**Results for crystals of space group P-4m2: lattice parameter a, shear modulus, elastic constant C33 and density**

Below are lattice parameter a, shear modulus, elastic constant C33 and density for 9 crystals of space group P-4m2, as obtained from calculations with PET-OMAD-S+D3(BJ) in UPET.

```
crystal   a (Å)  shear modulus (GPa)  C33 (GPa)  density (g/cm³)
GaAlSb2  4.2875                 27.9         79            5.071
AlIn3P4  4.0426                 32.4        100            4.394
Al2SbAs  4.1382                 32.5         92            4.145
GaInP2   3.9504                 34.4        111            4.644
GaAlAs2  3.9721                 36.9        102            4.624
GaAlP2   3.8240                 43.6        124            3.333
Be2TeS   3.6753                 53.3        133            4.248
AlB3P4   3.2761                 86.3        285            2.898
GaAlN2   3.1234                106.5        272            4.819
```

The highest elastic constant C33 in the table belongs to AlB3P4 (285 GPa), the lowest to GaAlSb2 (79 GPa). A larger lattice parameter a mostly goes with a lower elastic constant C33 in this table. AlB3P4 and GaAlN2 do not follow this tendency. AlB3P4 has the larger lattice parameter a (3.2761 Å against 3.1234 Å), but its elastic constant C33 is higher (285 GPa against 272 GPa).